For 11 crystals that contain gold we computed the density of states near the Fermi level and Fermi velocity at the LAK level in VASP 6.6.1. The results are given in the following table. The crystal structures used here had been relaxed beforehand with PBE. The mean atomic mass in the table comes straight from the formula, not from the calculations.

```
crystal  structure  mean atomic mass (u)  DOS within 0.2 eV of the Fermi level (states/eV per atom)  mean Fermi velocity (×10⁵ m/s)
Mg2AgAu    Heusler                    88                                                        0.3                           13.11
Cu2Au    CdI2 type                   108                                                        0.3                           11.47
Mg2InAu       Pmm2                    90                                                        0.3                           10.62
YMgInAu      F-43m                   106                                                        0.3                            8.99
AuSn     NiAs type                   158                                                        0.3                           11.87
CrAuTe2      P-3m1                   126                                                        0.3                            5.35
YMgCdAu      F-43m                   106                                                        0.5                            6.76
CuAuO2        R-3m                    73                                                        0.5                            3.34
Ag2AuRu       Pmm2                   128                                                        0.6                            4.14
TiAu          Pmma                   122                                                        0.7                            3.69
NiAu       WC type                   128                                                        1.5                            2.36
```

The Fermi velocity is highest for Mg2AgAu (13.11 ×10⁵ m/s) and lowest for NiAu (2.36 ×10⁵ m/s). The density of states near the Fermi level and the Fermi velocity mostly move in opposite directions here. A crystal with a higher density of states near the Fermi level usually has a lower Fermi velocity.

For Ag2AuRu against CuAuO2 it works the other way: the higher density of states near the Fermi level belongs to Ag2AuRu (0.6 states/eV per atom against 0.5 states/eV per atom), but the Fermi velocity of Ag2AuRu is higher (4.14 ×10⁵ m/s against 3.34 ×10⁵ m/s). Among the 4 crystals that contain magnesium, the mean Fermi velocity comes to 9.87 ×10⁵ m/s. The other crystals reach a mean of 6.03 ×10⁵ m/s.